Crystals of space group Pm: bulk modulus and density

For 20 crystals of space group Pm, the bulk modulus and density were calculated with PET-MAD-S 1.6 using UPET, and the results are collected in the following table. The column for mean atomic mass comes from the chemical formula alone and not from the calculations.

```json
[
  {"crystal": "TiTaVWC2", "bulk modulus (GPa)": 236.5, "mean atomic mass (u)": 81.3, "density (g/cm³)": 10.85},
  {"crystal": "ScInN2", "bulk modulus (GPa)": 197.0, "mean atomic mass (u)": 46.9, "density (g/cm³)": 6.54},
  {"crystal": "Hf3Si3N8", "bulk modulus (GPa)": 169.7, "mean atomic mass (u)": 52.3, "density (g/cm³)": 6.60},
  {"crystal": "HfGe5N8", "bulk modulus (GPa)": 165.0, "mean atomic mass (u)": 46.7, "density (g/cm³)": 5.94},
  {"crystal": "ZrV3Si4", "bulk modulus (GPa)": 164.4, "mean atomic mass (u)": 44.5, "density (g/cm³)": 5.24},
  {"crystal": "HfTi2WSi4", "bulk modulus (GPa)": 163.7, "mean atomic mass (u)": 71.3, "density (g/cm³)": 7.90},
  {"crystal": "Pd6Pt2Si7Ge", "bulk modulus (GPa)": 153.0, "mean atomic mass (u)": 81.1, "density (g/cm³)": 8.99},
  {"crystal": "Y2Sc3InN6", "bulk modulus (GPa)": 142.9, "mean atomic mass (u)": 42.6, "density (g/cm³)": 4.76},
  {"crystal": "HfTiSiGe", "bulk modulus (GPa)": 129.7, "mean atomic mass (u)": 81.8, "density (g/cm³)": 8.23},
  {"crystal": "Al6Cu3Pt", "bulk modulus (GPa)": 120.5, "mean atomic mass (u)": 54.8, "density (g/cm³)": 6.07},
  {"crystal": "GaIn3AsN3", "bulk modulus (GPa)": 108.6, "mean atomic mass (u)": 66.4, "density (g/cm³)": 6.50},
  {"crystal": "AlGa2BAs4", "bulk modulus (GPa)": 76.5, "mean atomic mass (u)": 59.6, "density (g/cm³)": 4.88},
  {"crystal": "Al2InBAs4", "bulk modulus (GPa)": 73.5, "mean atomic mass (u)": 59.9, "density (g/cm³)": 4.62},
  {"crystal": "AlGa7Sb2As5P", "bulk modulus (GPa)": 61.6, "mean atomic mass (u)": 72.8, "density (g/cm³)": 5.05},
  {"crystal": "ZnCdHg2S4", "bulk modulus (GPa)": 59.9, "mean atomic mass (u)": 88.4, "density (g/cm³)": 6.08},
  {"crystal": "AlGa7Sb3As5", "bulk modulus (GPa)": 58.6, "mean atomic mass (u)": 78.4, "density (g/cm³)": 5.21},
  {"crystal": "MgCd3SeS3", "bulk modulus (GPa)": 57.0, "mean atomic mass (u)": 67.1, "density (g/cm³)": 4.37},
  {"crystal": "Zn8Te5Se2S", "bulk modulus (GPa)": 52.1, "mean atomic mass (u)": 84.4, "density (g/cm³)": 5.42},
  {"crystal": "Cs2K2Ag2BiSb", "bulk modulus (GPa)": 16.3, "mean atomic mass (u)": 111.3, "density (g/cm³)": 4.69},
  {"crystal": "CsRb3Ba4I12", "bulk modulus (GPa)": 12.4, "mean atomic mass (u)": 123.1, "density (g/cm³)": 4.26}
]
```

In this set, TiTaVWC2 stands at the top in bulk modulus, with 236.5 GPa, and CsRb3Ba4I12 at the bottom, with 12.4 GPa. The bulk modulus and the density tend to rise together: most crystals with a higher bulk modulus also have a higher density.

Not every pair follows this rule. With 142.9 GPa against 59.9 GPa, Y2Sc3InN6 has a higher bulk modulus than ZnCdHg2S4, but its density is lower: 4.76 g/cm³ compared with 6.08 g/cm³. HfGe5N8 also departs from the tendency. Its bulk modulus of 165.0 GPa is higher than the 129.7 GPa of HfTiSiGe, yet its density, 5.94 g/cm³, is lower than that of HfTiSiGe, which is 8.23 g/cm³. Although ZrV3Si4 and HfTi2WSi4 are almost equal in bulk modulus, at 164.4 GPa and 163.7 GPa, their density differs markedly: 5.24 g/cm³ against 7.90 g/cm³.